**Calculated net spin moment per atom and work function of films with (110) faces**

Listed below are 6 films with (110) faces together with their net spin moment per atom and work function. Each value comes from a calculation with r2SCAN in the unnamed plane-wave code. The calculations were performed on crystal structures previously relaxed with PBEsol.

| crystal | crystal structure | film | net moment per atom (μB) | work function (eV) |
|---|---|---|---|---|
| NbVO4(110) | I4_1md | 7.0 Å | 0.22 | 5.53 |
| NiCuPd2(110) | – | 8 Å, Cu at the surface | 0.36 | 4.80 |
| Ni6AuPd(110) | – | 8 Å, Au at the surface | 0.63 | 5.04 |
| TiAu(110) | Pmma | 3.6 Å | 0.76 | 3.96 |
| LiMnPd2(110) | Heusler | 4.3 Å | 1.20 | 4.09 |
| Eu3Y2O5(110) | – | 9 Å, Y at the surface | 2.29 | 3.44 |

In most cases, a larger net spin moment per atom goes together with a smaller work function. One exception: Ni6AuPd(110) has a larger net spin moment per atom than NiCuPd2(110) (0.63 μB against 0.36 μB), while the work function of Ni6AuPd(110) is larger (5.04 eV against 4.80 eV). The largest net spin moment per atom in the table belongs to Eu3Y2O5(110) (2.29 μB), and the smallest belongs to NbVO4(110) (0.22 μB).